## The linear thermal expansion coefficient at 300 K, formation energy and entropy at 298 K of crystals of space group R-3m

We look at the linear thermal expansion coefficient at 300 K, formation energy and entropy at 298 K of 14 crystals of space group R-3m. The numbers are calculated, not measured. The method is PBEsol, and the program is Quantum ESPRESSO.

```
crystal  linear thermal expansion at 300 K (×10⁻⁶/K)  formation energy (eV/atom)  entropy at 298 K (J/(K·mol of atoms))
LiGaO2                                          14.5                       -2.06                                   16.4
ZrTi2B6                                          4.7                       -1.07                                   10.1
YTlTe2                                          18.0                       -1.03                                   49.4
Zr2NbB6                                          4.9                       -0.99                                   12.0
YHf2B6                                           5.1                       -0.91                                   14.1
Ti2MoB6                                          5.2                       -0.91                                   10.6
TiV2B6                                           5.2                       -0.90                                    9.8
Zr2VB6                                           5.3                       -0.90                                   11.9
TiTa2B6                                          5.1                       -0.88                                   12.9
Ta2VB6                                           6.1                       -0.73                                   14.3
Ta2AlB6                                          6.8                       -0.50                                   14.5
Y2MgB6                                           7.0                       -0.43                                   14.6
Al2AsP                                          13.8                       -0.30                                   29.6
TaAl2B6                                          8.1                       -0.25                                   13.4
```

A larger linear thermal expansion coefficient at 300 K usually means a higher entropy at 298 K in this table. The link is a tendency, not an exact one. One exception is TiV2B6 against Zr2NbB6. TiV2B6 has the larger linear thermal expansion coefficient at 300 K (5.2 ×10⁻⁶/K against 4.9 ×10⁻⁶/K). Yet its entropy at 298 K is lower: 9.8 J/(K·mol of atoms) against 12.0 J/(K·mol of atoms).

The range of the entropy at 298 K runs from 9.8 J/(K·mol of atoms) for TiV2B6 to 49.4 J/(K·mol of atoms) for YTlTe2. The mean entropy at 298 K is 12.6 J/(K·mol of atoms) for the 11 crystals that contain boron. It is 31.8 J/(K·mol of atoms) for the others.